**Calculated mean nearest-neighbour distance and Poisson's ratio of crystals of space group C2/m**

Calculations with MACE-MPA-0 in MACE gave the mean nearest-neighbour distance and Poisson's ratio shown below for 14 crystals of space group C2/m. The column for mean atomic mass follows directly from each formula and involves no calculation of the crystal.

| crystal | mean nearest-neighbour distance (Å) | mean atomic mass (u) | Poisson's ratio |
|---|---|---|---|
| Co4Pd | 2.462 | 68.43 | 0.282 |
| ZrHf2SnO8 | 2.198 | 57.91 | 0.323 |
| InCu7O4 | 1.902 | 51.97 | 0.441 |
| CoTc | 2.540 | 77.97 | 0.323 |
| Ba2PbBiO6 | 2.315 | 78.68 | 0.353 |
| ScGa4In3O12 | 2.009 | 43.01 | 0.310 |
| LuYSi2O7 | 1.750 | 39.28 | 0.305 |
| Fe3NiAg2Pt6 | 2.681 | 134.37 | 0.331 |
| Mg4SiSnO8 | 1.919 | 26.57 | 0.280 |
| Y2O3 | 2.251 | 45.16 | 0.311 |
| AlIn2Cu3O6 | 1.928 | 45.27 | 0.343 |
| Y4PIO4 | 2.392 | 57.75 | 0.306 |
| Hf4Al6CuAu | 2.721 | 94.70 | 0.257 |
| ScAlBi2O6 | 2.007 | 58.59 | 0.233 |

Of all entries, InCu7O4 has the highest Poisson's ratio (0.441). The lowest belongs to ScAlBi2O6 (0.233). No clear relation between the mean atomic mass and the Poisson's ratio is apparent in these data. ZrHf2SnO8 and ScAlBi2O6 have nearly the same mean atomic mass (57.91 u and 58.59 u) but clearly different Poisson's ratios (0.323 and 0.233). The 3 crystals that contain indium have a mean Poisson's ratio of 0.365. The others average 0.300.